# Worked example: band gap and effective hole mass of crystals that contain scandium

Using FLEUR with revPBE, band gap and effective hole mass were computed for 11 crystals that contain scandium, and these values make up the table below. These values were computed on structures relaxed beforehand with PBEsol. Keep in mind that the mean atomic mass follows from the formula alone.

\begin{tabular}{lrrrr}
\hline
crystal & structure & mean atomic mass (u) & band gap (eV) & hole mass (mₑ) \\
\hline
CaScBiTe2Se2 & P2/m & 101 & 0.62 & 0.4 \\
CaLuScTe2Se2 & P2/m & 96 & 0.56 & 0.3 \\
ScFeBi2O6 & R3 & 61 & 1.01 & 3.2 \\
ScInN2 & R3m & 47 & 1.39 & 0.9 \\
Sc3In2N5 & C2/m & 43 & 1.64 & 0.5 \\
Sc2TaNbO8 & Immm & 41 & 2.35 & 2.3 \\
Sc3InN4 & C2/m & 38 & 1.03 & 0.6 \\
Sc3GaN4 & C2/m & 33 & 0.62 & 0.5 \\
ScAl2InO6 & P-3m1 & 31 & 3.08 & 1.6 \\
Sc3Al2N5 & C2/m & 26 & 0.68 & 0.4 \\
ScAlO3 & R3c & 24 & 4.79 & 1.1 \\
\hline
\end{tabular}

Next, set effective hole mass against band gap. On the whole, the crystals with a larger effective hole mass are those with a larger band gap. ScFeBi2O6 runs against this trend. Its effective hole mass is larger than that of Sc3In2N5 (3.2 mₑ against 0.5 mₑ), yet its band gap is smaller (1.01 eV against 1.64 eV). At the top of the range stands ScFeBi2O6, with an effective hole mass of 3.2 mₑ. At the bottom stands CaLuScTe2Se2, with 0.3 mₑ.